Listed below are the electron affinity, band gap and ionisation energy of 13 films that contain germanium. None of the values is taken from experiment: each was calculated with LDA, with CP2K 2026.2 used for the runs. The calculations were performed on structures previously relaxed with r2SCAN.

| crystal | crystal structure | film | electron affinity (eV) | band gap (eV) | ionisation energy (eV) |
|---|---|---|---|---|---|
| Mg2Ge(111) | antifluorite | 7.4 Å | 2.73 | 0.7 | 3.45 |
| SiGe(110) | Imm2 | 10.3 Å, H-capped | 3.51 | 0.8 | 4.27 |
| Si2Ge2Br(0001) | – | 13 Å, H-capped, Br at the surface | 5.28 | 0.4 | 5.69 |
| ZnGeN2(11-20) | R3m | 9.6 Å | 5.28 | 0.3 | 5.61 |
| SiGe2(100) | Imma | 7.9 Å, H-capped | 3.02 | 1.3 | 4.28 |
| Si2Ge2H(0001) | – | 13 Å, H-capped, H at the surface | 3.27 | 0.7 | 3.97 |
| Si2Ge2Cl(0001) | – | 13 Å, H-capped, Cl at the surface | 5.56 | 0.5 | 6.04 |
| Si2Ge2F(0001) | – | 13 Å, H-capped, F at the surface | 7.04 | 0.5 | 7.56 |
| Ge3Sn(10-10) | P-3m1 | 3.6 Å, H-capped | 3.38 | 1.2 | 4.54 |
| TiGeO4(100) | I-4m2 | 7.4 Å | 4.67 | 2.9 | 7.54 |
| Si3Ge4C(11-20) | R3m | 3.7 Å | 4.28 | 0.7 | 4.96 |
| GeO2(001) | rutile | 5.8 Å | 6.05 | 2.3 | 8.34 |
| Al2Ga2GeO8(001) | C2/m | 22.9 Å | 5.59 | 1.4 | 7.03 |

When the band gap is compared with the ionisation energy, no consistent pattern is found for these crystals.